Calculated formation energy and band gap for 7 crystals of space group P-1 are tabulated here. Method: PBE, program: GPAW 26.7.0. Mean atomic mass comes from the formula alone, not from the calculations.

```
crystal     formation energy (eV/atom)  mean atomic mass (u)  band gap (eV)
AgSnF6                         -1.9271                 42.57          0.000
Bi3AsO7                        -1.1833                 73.99          2.029
Sr5Sb3O12                      -2.1947                 49.77          0.000
Bi3PO7                         -1.3537                 69.99          2.167
Pb2B2O5                        -1.8728                 57.34          2.661
CsTlAs2F12                     -2.2610                 44.69          4.768
Bi3SbO7                        -1.3009                 78.24          2.179
```

Of all entries, Bi3AsO7 has the highest formation energy at -1.1833 eV/atom, while CsTlAs2F12 has the lowest at -2.2610 eV/atom. As a rule, though not without exceptions, a crystal with a higher mean atomic mass also has a higher formation energy.

Not every pair follows this. For Sr5Sb3O12 the mean atomic mass is 49.77 u, for AgSnF6 it is 42.57 u, yet the formation energy of Sr5Sb3O12, at -2.1947 eV/atom, is lower than the -1.9271 eV/atom of AgSnF6. Going down the group in Bi3PO7 -1.3537 eV/atom, Bi3AsO7 -1.1833 eV/atom, Bi3SbO7 -1.3009 eV/atom, the formation energy does not move in one direction throughout.